Summary of volume per atom and elastic constant C33 across crystals of three elements

You'll find 11 crystals of three elements listed below together with their volume per atom and elastic constant C33, each calculated with PET-OMat-S using UPET.

\begin{tabular}{lrrr}
\hline
crystal & structure & volume per atom (Å³) & C33 (GPa) \\
\hline
Na6SiTe & P-6m2 & 29.3 & 33 \\
IrRu3Ge4 & R3 & 14.8 & 282 \\
WMo2C3 & P-6m2 & 10.5 & 875 \\
CoNiPt & I4mm & 12.6 & 250 \\
Mo6Si2Ge & P-62m & 15.0 & 296 \\
Cd5TeSe4 & I-4m2 & 31.1 & 54 \\
ThIn4C4 & I4/m & 16.6 & 267 \\
InCuAu2 & I4/mmm & 17.4 & 115 \\
TiPt2Mo5 & P-4m2 & 15.7 & 373 \\
Fe5Ni2Pt3 & P4/mmm & 12.6 & 279 \\
Sr2Zn5Cd5 & P-6m2 & 22.7 & 73 \\
\hline
\end{tabular}

The elastic constant C33 is highest for WMo2C3, at 875 GPa, and lowest for Na6SiTe, at 33 GPa. If you compare two crystals, the one with the higher elastic constant C33 usually has the smaller volume per atom. TiPt2Mo5 has a higher elastic constant C33 than CoNiPt (373 GPa against 250 GPa), but its volume per atom, 15.7 Å³, is larger than that of CoNiPt, 12.6 Å³. The same happens with Mo6Si2Ge and Fe5Ni2Pt3. Mo6Si2Ge has the higher elastic constant C33, at 296 GPa compared with 279 GPa, and yet its volume per atom is larger, at 15.0 Å³ compared with 12.6 Å³ for Fe5Ni2Pt3. Averaged over the 3 crystals that contain molybdenum, the elastic constant C33 is 515 GPa. For the others it is 169 GPa.